**Crystals of space group P3m1 and their longitudinal speed of sound and density**

The longitudinal speed of sound and density given below for 9 crystals of space group P3m1 were obtained from PBE calculations performed with CP2K 2026.2.

```
crystal,longitudinal speed of sound (km/s),density (g/cm³)
Si5Ge,7.67,2.817
LiInS2,3.97,3.258
SiGe,6.24,3.797
Al2InAs3,4.98,4.248
GaAlSb2,4.23,4.655
AlGa2Sb3,4.14,4.847
ZnCd2Te3,3.25,5.408
Cd3Te2Se,3.20,5.424
GaInAsN,4.08,5.704
```

The longitudinal speed of sound ranges from 3.20 km/s for Cd3Te2Se to 7.67 km/s for Si5Ge. On the whole, the longitudinal speed of sound tends to be lower where the density is higher. GaAlSb2 and LiInS2 provide a counterexample. The density of GaAlSb2 is higher (4.655 g/cm³ against 3.258 g/cm³), but the longitudinal speed of sound of GaAlSb2 is higher (4.23 km/s against 3.97 km/s). A comparison of GaInAsN with ZnCd2Te3 gives a further counter-example. Despite its higher density (5.704 g/cm³, against 5.408 g/cm³ for ZnCd2Te3), GaInAsN shows a longitudinal speed of sound of 4.08 km/s, which is higher than the value of 3.25 km/s obtained for ZnCd2Te3.